Table of band gap, maximum zone-centre phonon frequency without LO shift and volume per atom for crystals that contain gallium

I calculated the band gap, maximum zone-centre phonon frequency without LO shift and volume per atom of 6 crystals that contain gallium with PBE+D3(BJ), using GPAW 26.7.0, and the table lists the results.

```json
[
  {"crystal": "GaTlTeSe", "structure": "P-6m2", "band gap (eV)": 0.000, "max. phonon at Γ, no LO shift (cm⁻¹)": 278.73, "volume per atom (Å³)": 30.190},
  {"crystal": "GaTe", "structure": "P6_3/mmc", "band gap (eV)": 0.000, "max. phonon at Γ, no LO shift (cm⁻¹)": 286.57, "volume per atom (Å³)": 29.915},
  {"crystal": "LiGaSe2", "structure": "P-6m2", "band gap (eV)": 0.000, "max. phonon at Γ, no LO shift (cm⁻¹)": 359.89, "volume per atom (Å³)": 24.177},
  {"crystal": "Ga4SeS3", "structure": "P3m1", "band gap (eV)": 1.334, "max. phonon at Γ, no LO shift (cm⁻¹)": 359.06, "volume per atom (Å³)": 22.458},
  {"crystal": "GaP", "structure": "R-3m", "band gap (eV)": 0.774, "max. phonon at Γ, no LO shift (cm⁻¹)": 466.97, "volume per atom (Å³)": 20.718},
  {"crystal": "GaAlP2", "structure": "P-4m2", "band gap (eV)": 1.607, "max. phonon at Γ, no LO shift (cm⁻¹)": 441.46, "volume per atom (Å³)": 20.488}
]
```

I see a general tendency for the band gap to be smaller in crystals whose volume per atom is larger. Ga4SeS3 has a larger volume per atom than GaP (22.458 Å³ against 20.718 Å³), yet its band gap is larger: 1.334 eV against 0.774 eV. The volume per atom hardly differs between GaP (20.718 Å³) and GaAlP2 (20.488 Å³), yet the band gap does: 0.774 eV against 1.607 eV.

Band gaps calculated with PBE+D3(BJ) are usually smaller than measured ones.